## Crystals that contain carbon: volume per atom and net spin moment per atom

Using VASP with PBE+U, volume per atom and net spin moment per atom were computed for 9 crystals that contain carbon, and these values make up the table below. Mean atomic masses need no calculation of this kind, since they follow from the formula.

| crystal | structure | mean atomic mass (u) | volume per atom (Å³) | net moment per atom (μB) |
|---|---|---|---|---|
| Eu6Mg5C | R-3c | 87.1 | 34.14 | 3.68 |
| Ba3Eu3Bi2C2 | P6_3/mmc | 131.0 | 32.47 | 1.92 |
| Gd2FeRh5C2 | P4/mbm | 90.9 | 14.29 | 1.04 |
| Eu2Al2Fe15C3 | R-3m | 56.0 | 12.60 | 0.69 |
| GdRu12C6 | R-3m | 75.9 | 12.23 | 0.37 |
| K2CoC2O6 | Fdd2 | 23.4 | 15.60 | 0.27 |
| Sr4V2CO9 | Imm2 | 38.0 | 14.32 | 0.25 |
| Gd2AgC10 | Cmmm | 41.7 | 11.52 | 0.00 |
| MnFeCO4 | Pnma | 26.7 | 11.51 | 0.00 |

As a rule, though not without exceptions, a higher mean atomic mass goes together with a larger net spin moment per atom in this table. Gd2AgC10 runs against this trend. Its mean atomic mass is higher than that of K2CoC2O6 (41.7 u against 23.4 u), yet its net spin moment per atom is smaller (0.00 μB against 0.27 μB). Splitting the table helps. For the 3 crystals that contain europium, the mean net spin moment per atom is 2.10 μB, and for the remaining ones it is 0.32 μB.